Crystals that contain beryllium: band gap and effective electron mass

We calculated the band gap and effective electron mass of 6 crystals that contain beryllium. The method was PBE, and the program was SIESTA. Structural relaxation was done separately, using PBEsol. The mean atomic mass is not a calculated result. It follows directly from the chemical formula. Measured band gaps are usually larger than those obtained with PBE.

| crystal | mean atomic mass (u) | band gap (eV) | electron mass (mₑ) |
|---|---|---|---|
| LaScBe2O5 (Cc) | 31 | 4.36 | 1.504 |
| Mg3BeO4 (P3m1) | 18 | 3.98 | 0.379 |
| ZnBe3Se2S2 (R3m) | 39 | 1.89 | 0.363 |
| MgBe3Se2S2 (R3m) | 34 | 1.86 | 0.368 |
| Be3HgSe2S2 (R3m) | 56 | 0.56 | 0.217 |
| Mg2Be4P3N (Cm) | 19 | 0.56 | 0.481 |

The effective electron mass of LaScBe2O5 is the largest in this set, at 1.504 mₑ. At the other end, Be3HgSe2S2 has an effective electron mass of 0.217 mₑ. Effective electron mass and mean atomic mass tend to move in opposite directions. Where the effective electron mass is larger, the mean atomic mass is usually lower. Compare LaScBe2O5 with Mg3BeO4. The effective electron mass is 1.504 mₑ for LaScBe2O5 and 0.379 mₑ for Mg3BeO4. The mean atomic mass, however, is 31 u for LaScBe2O5 and 18 u for Mg3BeO4, so that of LaScBe2O5 is higher. 3 crystals in the table contain sulfur. Their mean effective electron mass is 0.316 mₑ. The remaining crystals average 0.788 mₑ.